For 14 crystals of space group P4/mmm that contain tungsten, the basal-plane product of resistivity and mean free path and volume per atom were calculated with PBEsol, using VASP. The values are collected below.

| crystal | basal-plane product of resistivity and mean free path (×10⁻¹⁶ Ω m²) | volume per atom (Å³) |
|---|---|---|
| TaNbW2 | 6.687 | 16.50 |
| WMo2 | 6.731 | 15.47 |
| IrW | 7.369 | 14.75 |
| NbWMo2 | 7.401 | 15.89 |
| W3Mo | 7.712 | 15.63 |
| TaAl4W | 8.102 | 15.65 |
| TiWGe4 | 12.733 | 15.20 |
| AlIr2W | 13.429 | 14.06 |
| CoWSi2Ge2 | 15.398 | 13.38 |
| VWSi4 | 15.727 | 12.95 |
| NbWSi4 | 16.862 | 13.88 |
| TaWSi2Ge2 | 17.326 | 14.59 |
| WMoSi2Ge2 | 53.388 | 14.10 |
| WMoSi4 | 55.657 | 13.33 |

The basal-plane product of resistivity and mean free path and the volume per atom tend to run against each other. A larger basal-plane product of resistivity and mean free path usually comes with a smaller volume per atom. This does not hold for TaAl4W against IrW. With 8.102 ×10⁻¹⁶ Ω m² its basal-plane product of resistivity and mean free path is larger than the 7.369 ×10⁻¹⁶ Ω m² of IrW, but its volume per atom is larger: 15.65 Å³ compared with 14.75 Å³.